**Results for films with (100) faces: surface energy and mean nearest-neighbour distance**

Using UPET 0.3.1 and PET-OMat-S+D3(BJ), we obtained the surface energy and mean nearest-neighbour distance of 7 films with (100) faces, listed in the table that follows.

```
crystal        crystal structure    film  surface energy (J/m²)  mean nearest-neighbour distance (Å)
MgSiN2(100)               Pna2_1  13.2 Å                  2.341                                 1.79
ZrGeO4(100)                 C2/m   5.6 Å                  0.799                                 1.89
YSc4N5(100)                 C2/m   4.6 Å                  3.475                                 2.04
Zn2SeS(100)               Pmn2_1   7.8 Å                  0.533                                 2.32
Ga2In3P5(100)                 C2   4.5 Å                  1.103                                 2.39
Zn4CdSe5(100)              I-4m2   8.1 Å                  0.508                                 2.44
TaNbP2(100)                 Imm2   5.0 Å                  3.288                                 2.46
```

We find no clear relation between the mean nearest-neighbour distance and the surface energy in this table. YSc4N5(100) has the highest surface energy in the table, at 3.475 J/m², and Zn4CdSe5(100) has the lowest surface energy, at 0.508 J/m². Zn4CdSe5(100) and TaNbP2(100) have almost the same mean nearest-neighbour distance (2.44 Å and 2.46 Å) but a clearly different surface energy: 0.508 J/m² against 3.288 J/m².